Listed here are 14 crystals of space group I4_1md together with their formation energy, shear modulus and density. The values come from PET-MAD-S 1.6 calculations run in UPET.

| crystal | formation energy (eV/atom) | shear modulus (GPa) | density (g/cm³) |
|---|---|---|---|
| NbN | −1.34 | 213.35 | 8.133 |
| NbP | −1.11 | 97.83 | 6.436 |
| NbS | −1.10 | 65.98 | 6.597 |
| TaP | −1.01 | 98.33 | 11.224 |
| CaCuAs | −0.90 | 35.62 | 4.891 |
| NbAs | −0.79 | 85.87 | 7.937 |
| Ga2TeS2 | −0.73 | 22.77 | 4.251 |
| MoP | −0.66 | 110.68 | 7.288 |
| TaAs | −0.63 | 92.10 | 12.262 |
| Ga2TeSe2 | −0.63 | 18.72 | 4.870 |
| BaSiGe | −0.49 | 24.57 | 4.896 |
| WP | −0.39 | 112.38 | 12.344 |
| B2TeS2 | −0.25 | 64.88 | 4.164 |
| NbBi | 0.18 | 63.37 | 10.873 |

As a rule, the density is higher where the shear modulus is higher, though the trend is not strict. For NbP and NbBi, the relation is reversed. The shear modulus of NbP is higher (97.83 GPa against 63.37 GPa), but its density is lower (6.436 g/cm³ against 10.873 g/cm³).